**A table of formation energy, minimum optical phonon frequency and shear modulus for crystals of space group C2 that contain phosphorus**

We calculated the formation energy, minimum optical phonon frequency and shear modulus of 11 crystals of space group C2 that contain phosphorus with PET-OMAD-S, using UPET 0.3.1, and collected the results in the table.

| crystal | formation energy (eV/atom) | min. optical phonon at Γ (cm⁻¹) | shear modulus (GPa) |
|---|---|---|---|
| TaNb2P3 | -1.079 | 109.6 | 98.5 |
| TaNb3P4 | -1.084 | 124.1 | 97.3 |
| Ta2Nb2AsP3 | -0.959 | 105.2 | 95.9 |
| Nb4AsP3 | -1.002 | 129.2 | 88.9 |
| Nb3AsP2 | -0.975 | 117.4 | 87.0 |
| Nb6As5P | -0.797 | 105.0 | 78.0 |
| In2B2SbAs2P | 0.056 | 74.9 | 46.9 |
| In7As2P5 | -0.200 | 59.4 | 29.7 |
| AlIn4As3P2 | -0.255 | 61.6 | 28.6 |
| Al2In2SbAs2P | -0.264 | 54.6 | 28.5 |
| Mg2Cd2P2BrCl | -0.680 | 47.1 | 10.1 |

There is a clear tendency in the table. Crystals whose minimum optical phonon frequency is higher usually have a formation energy that is lower. An exception is In2B2SbAs2P: its minimum optical phonon frequency is higher than that of Mg2Cd2P2BrCl (74.9 cm⁻¹ against 47.1 cm⁻¹), yet its formation energy is higher (0.056 eV/atom against -0.680 eV/atom). Among these crystals, TaNb3P4 has the lowest formation energy (-1.084 eV/atom) and In2B2SbAs2P the highest (0.056 eV/atom).